Crystals that contain tantalum: calculated density and volume per atom

For 19 crystals that contain tantalum, the table gives the density and volume per atom as we calculate them with r2SCAN, using the unnamed plane-wave code. The mean atomic mass does not come from the calculations: it follows from the formula.

```
crystal             density (g/cm³)  volume per atom (Å³)  mean atomic mass (u)
KLiTa2O6 (Fm-3m)              6.732                 12.43                    50
KLiTa2O6 (R3)                 6.765                 12.37                    50
TiTaNbAl5 (P4/mmm)            5.881                 16.12                    57
TaNbMoC3 (I4mm)              10.278                 10.93                    68
TaNbB2 (P-6m2)                8.391                 14.62                    74
Ti2Ta5SiC6 (R3m)             11.133                 11.73                    79
TaRuPb2O6 (P4/mmm)           10.178                 12.93                    79
Ta2NbCN2 (P3m1)              12.439                 11.01                    82
Ta3Al5 (P4/mmm)               8.711                 16.15                    85
Ta2WMoN4 (Amm2)              13.858                 10.45                    87
TaAlCu (Amm2)                10.471                 14.35                    90
Ti2TaMo3 (P4/mmm)             9.732                 16.05                    94
Hf6TaC4N3 (R3m)              13.296                 11.97                    96
HfTa2C3 (I4/mmm)             13.869                 11.50                    96
Ta4AlC3 (P6_3/mmc)           12.795                 12.76                    98
ZrTaSi (P4/nmm)               9.159                 18.14                   100
HfTa3Si4 (Pmmm)              10.832                 15.98                   104
Ta3AlRu8 (R3m)               12.558                 15.19                   115
Ta3Rh (Cu3Au type)           15.715                 17.06                   161
```

The mean atomic mass tends to rise with the density: where the density is higher, the mean atomic mass is mostly higher too. Ta2NbCN2 and ZrTaSi go against this tendency: Ta2NbCN2 has the higher density (12.439 g/cm³ against 9.159 g/cm³), yet its mean atomic mass is lower, 82 u against 100 u. ZrTaSi is less dense than Ta2NbCN2 despite its heavier atoms. The reason is the volume per atom, which is 18.14 Å³ for ZrTaSi and 11.01 Å³ for Ta2NbCN2. The density ranges from 5.881 g/cm³ for TiTaNbAl5 to 15.715 g/cm³ for Ta3Rh.